## Calculated electron affinity, minimum direct gap and ionisation energy of films with (0001) faces

Below are 11 films with (0001) faces. For each one the electron affinity, minimum direct gap and ionisation energy were calculated with LDA, using VASP 6.6.1. Structure relaxation was done earlier, with PBEsol.

\begin{tabular}{lrrrrr}
\hline
crystal & crystal structure & film & electron affinity (eV) & minimum direct gap (eV) & ionisation energy (eV) \\
\hline
LiNbO3(0001) & R-3 & 9.4 Å & 3.094 & 4.0 & 7.1 \\
Lu2O3(0001) & P-3m1 & 11.4 Å & 3.246 & 3.7 & 6.8 \\
Al2O3(0001) & R-3c & 4.3 Å & 2.519 & 3.4 & 5.9 \\
Sc2O3(0001) & R-3c & 4.7 Å & 1.760 & 3.0 & 4.3 \\
Y2O3(0001) & R-3c & 10.0 Å & 1.403 & 2.7 & 3.9 \\
Ti3Zn2O8(0001) & R-3m & 4.7 Å & 4.333 & 2.5 & 6.8 \\
GeO2(0001) & P3\_221 & 5.7 Å & 6.435 & 2.0 & 8.4 \\
CdSnO3(0001) & R-3 & 20.0 Å & 5.399 & 1.4 & 6.8 \\
Si3N4(0001) & P6\_3/m & 4.4 Å & 4.863 & 1.4 & 6.1 \\
Rh2O3(0001) & R-3c & 6.9 Å & 4.980 & 0.3 & 5.2 \\
Sn3N4(0001) & P6\_3/m & 6.9 Å & 5.324 & 0.2 & 5.5 \\
\hline
\end{tabular}

As a rule, the minimum direct gap is smaller in the crystals whose electron affinity is larger. The rule is not strict. Not every pair follows the trend. Take LiNbO3(0001) and Y2O3(0001), with an electron affinity of 3.094 eV and 1.403 eV. The minimum direct gap values are 4.0 eV and 2.7 eV. So the minimum direct gap of LiNbO3(0001) is larger, against the trend. The minimum direct gap ranges from 0.2 eV for Sn3N4(0001) to 4.0 eV for LiNbO3(0001).